For 11 point defects in crystals that contain tantalum, the distance to the site's neighbours and maximum atomic spin moment were calculated with PBEsol, using VASP, and are collected in the table below.

| crystal | crystal structure | defect | mean distance to neighbours (Å) | max. spin moment of an atom (μB) |
|---|---|---|---|---|
| TaCrO4 | Cmmm | Nb-doped, cell of 24 atoms | 1.99 | 2.7 |
| TaCrC2 | R-3m | 25% Mn | 2.08 | 2.0 |
| TiTaC2 | R-3m | Mn-doped, cell of 28 atoms | 2.14 | 2.0 |
| MgTaZnRe | F-43m | V-doped, cell of 32 atoms | 2.77 | 1.3 |
| TaVBe2B2 | P-6m2 | Mn-doped, cell of 24 atoms | 2.33 | 1.2 |
| TaNbAlCo | F-43m | Mn-doped, cell of 32 atoms | 2.55 | 0.8 |
| TaNbCo4 | F-43m | Hf-doped, cell of 24 atoms | 2.81 | 0.3 |
| YTaO4 | P2/c | Zr-doped, cell of 24 atoms | 2.12 | 0.2 |
| LaTaO4 | Cmc2_1 | Hf-doped, cell of 24 atoms | 2.06 | 0.1 |
| LiTaO3 | R3c | Zr-doped, cell of 40 atoms | 2.08 | 0.1 |
| TaVO5 | P4/nmm | Sn-doped, cell of 28 atoms | 1.93 | 0.1 |

With 2.81 Å, the distance to the site's neighbours of Hf-doped TaNbCo4 is the largest in the table. The distance to the site's neighbours of Sn-doped TaVO5, 1.93 Å, is the smallest. The maximum atomic spin moment does not rise or fall with the distance to the site's neighbours in any consistent manner here.

The 5 crystals that contain oxygen have a mean distance to the site's neighbours of 2.04 Å. For the others, the mean is 2.45 Å. The distance to the site's neighbours of Mn-doped TiTaC2 (2.14 Å) is close to that of Zr-doped YTaO4 (2.12 Å). Their maximum atomic spin moment, however, differs clearly, at 2.0 μB against 0.2 μB.